# Results for indium-doped crystals that contain oxygen: distance to the site's neighbours and change in volume per atom

For 18 indium-doped crystals that contain oxygen, we calculated the distance to the site's neighbours and change in volume per atom with CHGNet 0.3.0, using the chgnet package. The results are collected in the following table.

```
crystal    crystal structure                                                                defect  mean distance to neighbours (Å)  change in volume (%)
WMoPb2O8                 I-4                                            In-doped, cell of 24 atoms                            2.455                  -5.9
SnO2                    Pa-3                                            In-doped, cell of 24 atoms                            2.192                   0.1
CdSnO3                   R32                                            In-doped, cell of 30 atoms                            2.227                   0.4
CdH2O2                    Cm                                            In-doped, cell of 30 atoms                            2.222                   0.5
ZrTiPb2O6               I4mm                                            In-doped, cell of 30 atoms                            2.221                   0.7
Zr3GeO8                I-42m                                            In-doped, cell of 24 atoms                            2.279                   0.8
Mg3ZnO4                 Pmm2  In-doped, +0.75% biaxial strain in the (010) plane, cell of 32 atoms                            2.122                   0.9
ZrSn3O8                 Immm                                            In-doped, cell of 24 atoms                            2.173                   0.9
MgO              zinc blende                                            In-doped, cell of 32 atoms                            2.159                   1.0
HfCdO3                   R3c                                            In-doped, cell of 30 atoms                            2.202                   1.3
V2Mn2O7                 C2/m                                            In-doped, cell of 33 atoms                            2.199                   1.4
BaTiO3                  Amm2                                            In-doped, cell of 40 atoms                            2.186                   1.4
FeBO3                   R-3c                                            In-doped, cell of 40 atoms                            2.182                   2.1
Ba2HfTiO6              Fm-3m                                            In-doped, cell of 40 atoms                            2.142                   2.4
IrO2                    Pa-3                                            In-doped, cell of 24 atoms                            2.174                   2.5
LiOsO3                  R-3c                                            In-doped, cell of 40 atoms                            2.086                   2.6
BaSrTi2O6               P4mm                                            In-doped, cell of 40 atoms                            2.154                   3.0
SiGeN2O                   Cm                                            In-doped, cell of 30 atoms                            2.075                   5.6
```

Of all crystals here, In-doped SiGeN2O comes out with the smallest distance to the site's neighbours, 2.075 Å. At the other end is In-doped WMoPb2O8, with 2.455 Å. On the whole, a larger change in volume per atom tends to come with a smaller distance to the site's neighbours. This does not hold for In-doped FeBO3 and In-doped Mg3ZnO4. The change in volume per atom of In-doped FeBO3 is larger (2.1 % against 0.9 %), but its distance to the site's neighbours of 2.182 Å is larger than the 2.122 Å of In-doped Mg3ZnO4.